Overview of band gaps in crystals of space group Pm that contain sulfur

GPAW 26.7.0 calculations at the PBEsol level provide the band gaps listed here for 8 crystals of space group Pm that contain sulfur. Structures used here come from an earlier relaxation with PBE. Unlike the other columns, the mean atomic mass comes directly from the formula.

```
crystal      mean atomic mass (u)  band gap (eV)
GaAuTeS                       107           0.00
ZnCd3TeSeS2                    84           0.41
Zn4Te2SeS                      78           0.28
ZnCdSeS                        72           0.70
HfMoS5                         62           0.00
TaNbS5                         62           0.00
TaVS5                          56           0.00
Mn2ZnCdS4                      52           0.33
```

A mean band gap of 0.43 eV is found for the 4 crystals that contain zinc, against 0.00 eV for the others. For this set of crystals, mean atomic mass and band gap vary without any clear connection.

Whether every crystal listed here can actually be made is not settled by these calculations. Some are known only on paper.